# Calculated band gap, effective electron mass and effective hole mass of crystals of four elements

This table summarises the band gap, effective electron mass and effective hole mass of 8 crystals of four elements. The values are not measured but were calculated with PBE in CP2K. Of the quantities listed, only the mean atomic mass is independent of the calculations, since it is fixed by the formula.

```
crystal      structure  band gap (eV)  mean atomic mass (u)  electron mass (mₑ)  hole mass (mₑ)
LiCdPO4            I-4          3.136                 30.62                0.57           3.920
Zr2HfSiO8          I-4          4.023                 43.08                2.91           2.166
HfGe2SnO8         Cmmm          1.267                 47.54                0.25           1.627
BaHfAl2O6          R32          3.215                 46.58                0.53           1.105
Ba2Zr2N3F3       P-4m2          1.733                 55.61                0.52           1.065
Lu2YAl3O9         Cmmm          3.008                 44.25                0.46           0.747
La2TiPbO6         I4/m          1.398                 62.89                0.91           0.553
SnPb4Te2Se3        R3m          0.327                143.96                0.12           0.105
```

The band gap and the mean atomic mass move in opposite directions in most cases, though not in every pair of crystals. Zr2HfSiO8 departs from this trend. Its band gap is larger than that of LiCdPO4 (4.023 eV against 3.136 eV), yet its mean atomic mass is higher (43.08 u against 30.62 u).